### Results for oxygen vacancies: defect formation energy and outward shift of the neighbours

Here we summarize PBEsol calculations in SIESTA 5.4.2 of the defect formation energy and outward shift of the neighbours for 10 oxygen vacancies.

```
crystal     crystal structure                                                                              defect  defect formation energy (eV)  mean outward shift of neighbours (Å)
Rb2WO4                   C2/m                                           O vacancy (site 2 of 3), cell of 27 atoms                          5.27                                 0.273
LiInO                  P4/mmm                O vacancy, −1.5% biaxial strain in the (001) plane, cell of 23 atoms                          1.98                                 0.148
WO3                 ReO3 type                                                         O vacancy, cell of 31 atoms                          0.59                                 0.097
Ca3SnO                  Pm-3m                                                         O vacancy, cell of 34 atoms                          7.17                                 0.066
SnO2                 P4_2/mnm                                                         O vacancy, cell of 23 atoms                          1.41                                -0.061
MgZnO2                   R-3m                 O vacancy, −3% biaxial strain in the (0001) plane, cell of 27 atoms                          5.67                                -0.064
LiO                     P-62m                                           O vacancy (site 1 of 2), cell of 35 atoms                         -2.23                                -0.075
SnSiO4                   Cmmm  O vacancy (3-fold site), +0.8% biaxial strain in the (001) plane, cell of 23 atoms                          3.67                                -0.125
MgZn4O5                   R3m                                           O vacancy (site 3 of 5), cell of 29 atoms                          4.65                                -0.133
BiSbAs2O10                P-1                                           O vacancy (site 2 of 5), cell of 27 atoms                          1.52                                -0.230
```

Knowing the outward shift of the neighbours of a crystal here tells you little about its defect formation energy. The outward shift of the neighbours spans from -0.230 Å for the O vacancy in BiSbAs2O10 to 0.273 Å for the O vacancy in Rb2WO4.

For the defect energies, the defects are neutral and atoms are exchanged with the pure elements.